Calculated density of states near the Fermi level and surface energy of films that contain nickel

The table below lists density of states near the Fermi level and surface energy for 9 films that contain nickel. All values were calculated at the r2SCAN level with the unnamed plane-wave code.

```
crystal           crystal structure    film  DOS within 0.2 eV of the Fermi level (states/eV per atom)  surface energy (J/m²)
Ni2Pd3PtSi3(010)               Amm2  21.1 Å                                                      0.241                   1.97
NiSi2(111)                 fluorite  15.6 Å                                                      0.290                   1.13
Ni2SiGe(100)                   P2_1   9.2 Å                                                      0.337                   0.58
Al3Ni2Au3(110)                 P4mm   6.9 Å                                                      0.447                   0.98
BeNi(110)                 CsCl type   7.3 Å                                                      0.460                   2.57
Al4Ni5Cu(101)                P4/mmm  11.3 Å                                                      0.519                   2.47
NiS(11-20)                      R3m   4.7 Å                                                      0.686                   0.77
LaNiSi(100)                  I4_1md   8.4 Å                                                      0.743                   1.35
HfNi2Si2(100)                I4/mmm   7.4 Å                                                      0.762                   2.44
```

No clear dependence of the density of states near the Fermi level on the surface energy can be read from the table. The surface energy of Al4Ni5Cu(101) (2.47 J/m²) is close to that of HfNi2Si2(100) (2.44 J/m²), while their densities of states near the Fermi level differ markedly: 0.519 states/eV per atom against 0.762 states/eV per atom.